**Elastic constant C12, volume per atom and elastic constant C13 across crystals that contain silicon**

We calculate the elastic constant C12, volume per atom and elastic constant C13 of 13 crystals that contain silicon with r2SCAN+rVV10 in VASP and collect the values in the table below. The mean atomic mass is not a result of the calculations but follows from the formula.

| crystal | C12 (GPa) | mean atomic mass (u) | volume per atom (Å³) | C13 (GPa) |
|---|---|---|---|---|
| SiGeSn2 (P-4m2) | 22.4 | 84.53 | 27.787 | 43.6 |
| InSiTe3 (P-31m) | 26.2 | 105.14 | 31.404 | 9.4 |
| Si7Pb (I-42m) | 56.8 | 50.47 | 21.968 | 57.2 |
| Si7Sn (I-42m) | 58.9 | 39.41 | 21.556 | 59.2 |
| HfSiC2 (P-4m2) | 63.3 | 57.65 | 12.986 | 131.5 |
| TiSiC2 (P-4m2) | 64.5 | 24.99 | 11.697 | 138.3 |
| CrSi2 (P6_422) | 76.0 | 36.06 | 11.544 | 116.2 |
| TaSi2 (P6_222) | 77.7 | 79.04 | 14.376 | 93.2 |
| MoSi2 (P6_222) | 77.7 | 50.71 | 13.268 | 131.3 |
| TaSi2 (I4/mmm) | 144.3 | 79.04 | 14.470 | 108.0 |
| GeSiC2 (P-6m2) | 166.0 | 31.18 | 15.155 | 2.5 |
| SiSnC2 (P-6m2) | 181.7 | 42.70 | 17.032 | 7.4 |
| SiPbC2 (P-6m2) | 186.5 | 64.83 | 18.197 | 6.9 |

The elastic constant C13 ranges from 2.5 GPa for GeSiC2 to 138.3 GPa for TiSiC2. Crystals with a larger volume per atom mostly have a lower elastic constant C13. SiGeSn2 breaks the pattern relative to GeSiC2. Its volume per atom is larger (27.787 Å³ against 15.155 Å³), and still its elastic constant C13 is higher (43.6 GPa against 2.5 GPa).